**Poisson's ratio and elastic constant C33 of crystals that contain palladium from calculation**

Here you find 14 crystals that contain palladium with their Poisson's ratio and elastic constant C33, each calculated with EAM in LAMMPS.

```
crystal    structure  Poisson's ratio  C33 (GPa)
NiPd       NiAs type           0.3655     206.19
Co5Pd            R32           0.3604     316.22
Fe2PdPt         P3m1           0.3635     237.73
Fe3Pd3Pt2      P-4m2           0.3741     243.31
Fe5Pd4Pt      P4/mmm           0.3596     202.49
Fe2CoPd          R3m           0.3519     257.06
CoNiPd2         P3m1           0.3571     253.48
Fe5Pd          P-3m1           0.3491     224.72
FePd3         P4/mmm           0.3678     209.17
Co4AgPd3        R-3m           0.3541     303.41
Fe3Pd4Pt      I4/mmm           0.3498     218.80
FeNiPdPt      P4/mmm           0.3583     193.42
CoNi2Pd        I-4m2           0.3413     205.23
CuPd3         I4/mmm           0.3736     216.35
```

Knowing the Poisson's ratio of a crystal here tells you little about its elastic constant C33. Of all entries, Fe3Pd3Pt2 shows the highest Poisson's ratio (0.3741) and CoNi2Pd the lowest (0.3413).

A similar Poisson's ratio does not guarantee a similar elastic constant C33: Co5Pd and Fe5Pd4Pt have 0.3604 and 0.3596, but 316.22 GPa and 202.49 GPa. The 5 crystals that contain cobalt have a mean Poisson's ratio of 0.3530. The others average 0.3624.